### Formation energy, density, density of states near the Fermi level and mean nearest-neighbour distance of crystals that contain palladium

The table below lists the formation energy, density, density of states near the Fermi level and mean nearest-neighbour distance of 16 crystals that contain palladium, all calculated with r2SCAN in VASP. Keep in mind that a calculation like this cannot show whether each crystal can be made. Some are known only on paper.

| crystal | structure | formation energy (eV/atom) | density (g/cm³) | DOS within 0.2 eV of the Fermi level (states/eV per atom) | mean nearest-neighbour distance (Å) |
|---|---|---|---|---|---|
| VPdTe2S2 | P2/m | -0.4167 | 5.92 | 0.60 | 2.453 |
| PdSiGe | P4/nmm | 0.0090 | 7.02 | 0.56 | 2.544 |
| Al2Ni5Pd | I4/mmm | -0.4297 | 8.10 | 0.60 | 2.532 |
| TiPd | P2_1/m | -0.5563 | 8.26 | 0.99 | 2.693 |
| Pd2SiGe | P2_1 | -0.3119 | 8.35 | 0.27 | 2.481 |
| Pd4SiGe | P4/mmm | -0.5417 | 9.14 | 0.32 | 2.474 |
| NbPdW2Si5 | Cm | -0.2175 | 9.15 | 0.41 | 2.580 |
| ZrHfPdSi | Pm | -0.6943 | 9.19 | 0.68 | 2.639 |
| PdSn | NiAs type | -0.4871 | 9.26 | 0.46 | 2.742 |
| NiPd2MoGe2 | P-4m2 | -0.1244 | 9.57 | 0.99 | 2.487 |
| Ag5PdSn2 | Pmm2 | -0.0702 | 10.03 | 0.28 | 2.877 |
| Lu2Pd2Si | P4/mbm | -0.7896 | 10.10 | 0.45 | 2.733 |
| Ag2Pd3Sn | C2/m | -0.3055 | 10.96 | 0.31 | 2.762 |
| PdPtSi | half-Heusler | -0.7149 | 11.86 | 0.44 | 2.465 |
| Ta3CoPd2Ge3 | Amm2 | -0.3185 | 12.58 | 0.67 | 2.482 |
| AuPd2Sn | Heusler | -0.3640 | 12.99 | 0.37 | 2.799 |

For formation energy, the extremes are PdSiGe (0.0090 eV/atom), with the highest value, and Lu2Pd2Si (-0.7896 eV/atom), with the lowest value. In this table, density of states near the Fermi level and formation energy show no clear relation to each other. Despite nearly matching density of states near the Fermi level (0.68 states/eV per atom for ZrHfPdSi, 0.67 states/eV per atom for Ta3CoPd2Ge3), the two differ clearly in formation energy, with -0.6943 eV/atom and -0.3185 eV/atom.